### Summary of distance to the site's neighbours and substitution energy in point defects in crystals that contain sulfur

Below are distance to the site's neighbours and substitution energy of 6 point defects in crystals that contain sulfur, all computed with optB88-vdW using SIESTA.

| crystal | crystal structure | defect | mean distance to neighbours (Å) | substitution energy (eV) |
|---|---|---|---|---|
| RbLiS | P4/nmm | Sb-doped, cell of 24 atoms | 2.8546 | 3.990 |
| Cd6Se5S | P3m1 | As-doped, cell of 36 atoms | 2.6030 | 1.978 |
| ZnCdHgS3 | P3m1 | Cu-doped, +2% biaxial strain in the (0001) plane, cell of 24 atoms | 2.4133 | 1.822 |
| Li3NbS4 | P-43m | Cu-doped, cell of 32 atoms | 2.3913 | 1.755 |
| Hg2TeS | P-4m2 | P-doped, −0.5% biaxial strain in the (001) plane, cell of 32 atoms | 2.5127 | 1.217 |
| CdHgS2 | R3m | Al-doped, cell of 28 atoms | 2.3254 | −1.673 |

Broadly, a crystal with a higher substitution energy also has a larger distance to the site's neighbours. One case against the tendency is Cu-doped ZnCdHgS3 versus P-doped Hg2TeS: substitution energy 1.822 eV against 1.217 eV, but distance to the site's neighbours 2.4133 Å against 2.5127 Å, so the distance to the site's neighbours of Cu-doped ZnCdHgS3 is smaller. The 3 crystals that contain mercury have a mean distance to the site's neighbours of 2.4171 Å, the others one of 2.6163 Å. The defects are neutral, and their energies are for atoms exchanged with the pure elements.